## Results of a calculation of minimum direct gap and electron affinity for single layers that contain sulfur

In a series of Quantum ESPRESSO calculations with LDA, the minimum direct gap and electron affinity were determined for 10 single layers that contain sulfur, and the table summarizes the outcome. The structures used here were not relaxed in the present calculations but had previously been relaxed with PBE+D3(BJ).

| crystal | minimum direct gap (eV) | electron affinity (eV) |
|---|---|---|
| GaS | 2.487 | 4.132 |
| SnS2 | 1.662 | 5.533 |
| MoS2 | 1.782 | 4.384 |
| HfTiS4 | 0.291 | 5.901 |
| Bi2Se2S | 1.199 | 5.326 |
| Sb2S2IBr | 1.692 | 4.203 |
| PtS2 | 1.839 | 4.841 |
| ZrS2 | 1.563 | 5.580 |
| MgAl2S4 | 2.071 | 3.563 |
| Al2SeS | 2.630 | 4.237 |

The minimum direct gap and the electron affinity broadly move in opposite directions, so that crystals whose minimum direct gap is larger usually have a smaller electron affinity. Not all crystals follow the trend, as PtS2 and Sb2S2IBr show. The minimum direct gap is larger for PtS2 (1.839 eV versus 1.692 eV), but the electron affinity of PtS2, 4.841 eV, is larger than that of Sb2S2IBr, 4.203 eV. A second departure from this tendency appears for Al2SeS and MgAl2S4: although Al2SeS has the larger minimum direct gap (2.630 eV against 2.071 eV), its electron affinity of 4.237 eV is larger than the 3.563 eV found for MgAl2S4. The minimum direct gap spans a range from 0.291 eV for HfTiS4 up to 2.630 eV for Al2SeS. The comparison of SnS2 with Sb2S2IBr shows that a similar minimum direct gap (1.662 eV and 1.692 eV) can go along with a distinctly different electron affinity (5.533 eV and 4.203 eV).